Below are 15 crystals of space group P3m1 that contain lead. Their formation energy, density and volume per atom come from r2SCAN calculations carried out in VASP. The formula alone fixes the mean atomic mass, so this column is not a calculated result.

| crystal | formation energy (eV/atom) | density (g/cm³) | volume per atom (Å³) | mean atomic mass (u) |
|---|---|---|---|---|
| SiSnPbC | 0.5494 | 7.03 | 21.62 | 92 |
| Si5Ge6Pb | 0.1254 | 4.77 | 22.74 | 65 |
| MgSnPbS3 | -0.8517 | 5.38 | 22.98 | 74 |
| HgSnPbS3 | -0.3678 | 7.19 | 23.98 | 104 |
| Si5Ge5Pb2 | 0.1841 | 5.24 | 24.22 | 76 |
| Zn5PbSe6 | -0.7487 | 5.61 | 24.87 | 84 |
| MgSnPbSe3 | -0.8012 | 6.29 | 25.84 | 98 |
| ZnPbSeS | -0.6346 | 5.75 | 27.68 | 96 |
| Zn3Pb3TeS5 | -0.5705 | 5.46 | 28.03 | 92 |
| Si3Sn2Pb3 | 0.2500 | 6.82 | 28.72 | 118 |
| CdPbS2 | -0.5949 | 5.32 | 29.95 | 96 |
| MgSnPbTe3 | -0.5613 | 6.49 | 31.28 | 122 |
| SiGe4Sn8Pb3 | 0.1482 | 6.12 | 32.06 | 118 |
| Zn3Pb3Te5S | -0.4229 | 5.90 | 34.88 | 124 |
| MgPbTeSe | -0.7693 | 4.95 | 36.73 | 110 |

Crystals with a higher mean atomic mass mostly have a larger volume per atom as well. HgSnPbS3 and Zn3Pb3TeS5 go against this tendency: HgSnPbS3 has the higher mean atomic mass (104 u against 92 u), yet its volume per atom, 23.98 Å³, is smaller than that of Zn3Pb3TeS5, 28.03 Å³. The volume per atom ranges from 21.62 Å³ for SiSnPbC to 36.73 Å³ for MgPbTeSe.